We start with 11 lead-doped crystals. Their change in volume per atom and substitution energy were calculated with PBE+D3(BJ) in VASP, and the table shows the results.

```json
[
  {"crystal": "SbI3", "crystal structure": "R-3", "defect": "Pb-doped, −0.5% biaxial strain in the (0001) plane, cell of 32 atoms", "change in volume (%)": -0.087, "substitution energy (eV)": 0.0},
  {"crystal": "GaS", "crystal structure": "P6_3/mmc", "defect": "Pb-doped, +1% biaxial strain in the (0001) plane, cell of 32 atoms", "change in volume (%)": 0.912, "substitution energy (eV)": 2.1},
  {"crystal": "Al2GaB3P3N3", "crystal structure": "P-62m", "defect": "Pb-doped, cell of 36 atoms", "change in volume (%)": 1.033, "substitution energy (eV)": 4.2},
  {"crystal": "LiHO", "crystal structure": "P4/nmm", "defect": "Pb-doped, −1% biaxial strain in the (001) plane, cell of 24 atoms", "change in volume (%)": 6.481, "substitution energy (eV)": 6.3},
  {"crystal": "Bi2BrClO2", "crystal structure": "Imma", "defect": "Pb-doped, cell of 24 atoms", "change in volume (%)": 0.757, "substitution energy (eV)": 1.4},
  {"crystal": "TaBiSe4", "crystal structure": "P-6m2", "defect": "Pb-doped, −1.5% biaxial strain in the (0001) plane, cell of 24 atoms", "change in volume (%)": 0.600, "substitution energy (eV)": 0.2},
  {"crystal": "BiSbBr6", "crystal structure": "R3", "defect": "Pb-doped, cell of 32 atoms", "change in volume (%)": -0.134, "substitution energy (eV)": 0.7},
  {"crystal": "InSe", "crystal structure": "P6_3/mmc", "defect": "Pb-doped, cell of 32 atoms", "change in volume (%)": 1.136, "substitution energy (eV)": 1.1},
  {"crystal": "Ga3InSe3S", "crystal structure": "P3m1", "defect": "Pb-doped, cell of 32 atoms", "change in volume (%)": 1.178, "substitution energy (eV)": 1.5},
  {"crystal": "VBiS4", "crystal structure": "P-6m2", "defect": "Pb-doped, cell of 24 atoms", "change in volume (%)": -4.187, "substitution energy (eV)": 0.3},
  {"crystal": "BiSbTe2S", "crystal structure": "R3m", "defect": "Pb-doped, cell of 35 atoms", "change in volume (%)": 0.242, "substitution energy (eV)": 0.0}
]
```

Averaged over the 5 crystals that contain bismuth, the substitution energy is 0.5 eV. For the remaining crystals the average is 2.5 eV. The change in volume per atom follows the substitution energy fairly well here. In most pairs of crystals, the one with the higher substitution energy also has the larger change in volume per atom. Pb-doped VBiS4 and Pb-doped BiSbTe2S are an example that does not fit. Although the substitution energy of Pb-doped VBiS4 is higher (0.3 eV, versus 0.0 eV for Pb-doped BiSbTe2S), its change in volume per atom is smaller (−4.187 %, versus 0.242 %).